# Calculated electron affinity, ionisation energy and minimum direct gap for films that contain arsenic

For 7 films that contain arsenic, the table gives the electron affinity, ionisation energy and minimum direct gap calculated with HSEsol in the unnamed plane-wave code. All calculations start from structures relaxed with r2SCAN.

| crystal | crystal structure | film | electron affinity (eV) | ionisation energy (eV) | minimum direct gap (eV) |
|---|---|---|---|---|---|
| CdGeAs2(110) | I-42d | 4.2 Å | 4.252 | 5.8 | 1.5 |
| In5Sb2AsP2(11-20) | R3m | 4.4 Å | 3.467 | 5.5 | 2.2 |
| Ga5Sb3As2(100) | Imm2 | 4.2 Å | 3.726 | 5.5 | 1.9 |
| Ga4SbAsP2(11-20) | R3m | 10.2 Å | 4.086 | 5.2 | 1.4 |
| Ga2BSbAs2(11-20) | P3m1 | 9.7 Å | 4.089 | 5.2 | 1.4 |
| AlGaIn4As6(010) | Cm | 18.9 Å | 4.100 | 5.2 | 1.1 |
| AlInBiAs(11-20) | R3m | 20.1 Å | 4.233 | 4.8 | 0.6 |

With 2.2 eV, In5Sb2AsP2(11-20) has the largest minimum direct gap listed, while AlInBiAs(11-20) has the smallest at 0.6 eV. As a rule, a higher ionisation energy goes with a larger minimum direct gap in this table, though not in every case. CdGeAs2(110) and In5Sb2AsP2(11-20) go against this tendency. The ionisation energy of CdGeAs2(110) is higher (5.8 eV against 5.5 eV), but its minimum direct gap is smaller (1.5 eV against 2.2 eV).